# Computed shear modulus, minimum optical phonon frequency, bulk modulus and minimum direct gap across crystals of three elements

I run optPBE-vdW calculations in VASP 6.6.1 for 6 crystals of three elements, and the table shows the resulting shear modulus, minimum optical phonon frequency, bulk modulus and minimum direct gap.

```
crystal	structure	shear modulus (GPa)	min. optical phonon at Γ (cm⁻¹)	bulk modulus (GPa)	minimum direct gap (eV)
SiSbTe3	R-3	11	36.2	19.72	0.52
Sc2TeSe2	R3m	18	55.6	29.09	1.11
ZnBeTe2	P3m1	28	50.8	47.80	1.73
SnPb3O6	R3	23	81.6	48.54	1.79
NaAlTe2	I-42d	7	38.2	22.80	2.14
NbAlO4	P2_12_12	100	123.8	201.25	2.55
```

Crystals with a higher bulk modulus mostly have a larger minimum direct gap as well, though not without exception. ZnBeTe2 and NaAlTe2 go against this: ZnBeTe2 has the higher bulk modulus (47.80 GPa against 22.80 GPa), yet its minimum direct gap is smaller, 1.73 eV against 2.14 eV. The minimum direct gap is largest for NbAlO4, at 2.55 eV, and smallest for SiSbTe3, at 0.52 eV.